Lattice parameter a, maximum atomic spin moment and density of crystals of space group Im-3m that contain cobalt

The following table contains calculated lattice parameter a, maximum atomic spin moment and density for 6 crystals of space group Im-3m that contain cobalt. All calculations used r2SCAN and were run in the unnamed plane-wave code.

```
crystal   a (Å)  max. spin moment of an atom (μB)  density (g/cm³)
Hf3VCo4   6.209                               1.7           11.407
HfV3Co4   5.929                               1.4            9.034
HfAl3Co4  5.845                               0.5            8.235
Mn3AlCo4  5.670                               3.0            7.787
Al3FeCo4  5.652                               2.9            6.853
TiAl3Co4  5.729                               0.5            6.437
```

Hf3VCo4 shows the largest lattice parameter a of all entries, 6.209 Å. At the other end of the range lies Al3FeCo4, with 5.652 Å. The lattice parameter a and the density are positively correlated in this set, in that a larger lattice parameter a usually goes together with a higher density. TiAl3Co4 and Mn3AlCo4 depart from this trend: TiAl3Co4 has the larger lattice parameter a (5.729 Å against 5.670 Å), yet its density is lower (6.437 g/cm³ against 7.787 g/cm³). Averaged over the 3 crystals that contain hafnium, the lattice parameter a is 5.994 Å. For the other crystals the average is 5.684 Å.